Computed formation energy and mean nearest-neighbour distance for a set of crystals of space group Cm that contain chlorine

This section turns to 12 crystals of space group Cm that contain chlorine, whose formation energy and mean nearest-neighbour distance were computed with PET-MAD-S 1.6+D3(BJ) as implemented in UPET 0.3.1 and are listed in the table that follows.

| crystal | formation energy (eV/atom) | mean nearest-neighbour distance (Å) |
|---|---|---|
| ScCuBr2Cl2 | −1.68 | 2.51 |
| CsGeBr2Cl | −1.48 | 2.75 |
| Nb2Br5Cl3 | −1.38 | 2.48 |
| CdBrCl | −1.33 | 2.68 |
| Nb2Br7Cl | −1.31 | 2.52 |
| I3ClF12 | −1.31 | 1.93 |
| Cd3Br5Cl | −1.27 | 2.72 |
| AlCuBr2Cl2 | −1.19 | 2.40 |
| GaCuBr2Cl2 | −0.93 | 2.40 |
| ICl3F12 | −0.91 | 1.79 |
| VInN2Cl2 | −0.78 | 2.06 |
| AsPN2Cl4 | −0.48 | 1.85 |

Within this set, AsPN2Cl4 has the highest formation energy, at −0.48 eV/atom, whereas ScCuBr2Cl2 has the lowest formation energy, at −1.68 eV/atom. The mean nearest-neighbour distance and the formation energy tend to run in opposite directions here: a larger mean nearest-neighbour distance usually goes together with a lower formation energy. The comparison between Cd3Br5Cl and Nb2Br5Cl3 does not fit this picture. The mean nearest-neighbour distance of Cd3Br5Cl is 2.72 Å, larger than the 2.48 Å of Nb2Br5Cl3, but the formation energy of Cd3Br5Cl is higher, at −1.27 eV/atom compared with −1.38 eV/atom. The comparison of AlCuBr2Cl2 with I3ClF12 gives a further exception. Here the larger mean nearest-neighbour distance belongs to AlCuBr2Cl2 (2.40 Å, against 1.93 Å for I3ClF12), while the formation energy of AlCuBr2Cl2, at −1.19 eV/atom, is higher than the −1.31 eV/atom found for I3ClF12. Taken as a group, the 8 crystals that contain bromine show a mean formation energy of −1.32 eV/atom, compared with −0.87 eV/atom for the others.